Calculated values of band gaps for 11 crystals that contain germanium are collected in the table. The calculations used TASK in GPAW 26.7.0. All structures come from an earlier relaxation with PBEsol, a different method. The mean atomic mass needs no calculation of the crystal, since the formula fixes it.

| crystal | structure | band gap (eV) | mean atomic mass (u) |
|---|---|---|---|
| Ge2Bi2Te3Se2 | Cm | 0.51 | 122.66 |
| Si5Ge4Sn3 | P3m1 | 0.00 | 65.59 |
| Si2Ge3Sn | Imm2 | 0.80 | 65.46 |
| Cd2GeSnO6 | R3 | 2.30 | 51.22 |
| Si4GeSn | Imm2 | 0.70 | 50.61 |
| GeAs2CO | Cc | 1.06 | 50.10 |
| MgCdGeSnO6 | R3 | 2.98 | 42.40 |
| Zn2GeSnO6 | R3 | 2.79 | 41.81 |
| Si5Ge | P3m1 | 1.02 | 35.51 |
| MgGeO3 | C2/m | 4.63 | 28.99 |
| Mg2SiGeO6 | Cm | 5.30 | 24.53 |

Of the crystals in the table, Mg2SiGeO6 has the largest band gap, 5.30 eV, and Si5Ge4Sn3 the smallest band gap, 0.00 eV. In most cases, the mean atomic mass is lower where the band gap is larger. Against the trend, the mean atomic mass of Cd2GeSnO6 (51.22 u) is higher than that of Si5Ge (35.51 u), even though the band gap of Cd2GeSnO6 is larger, 2.30 eV against 1.02 eV.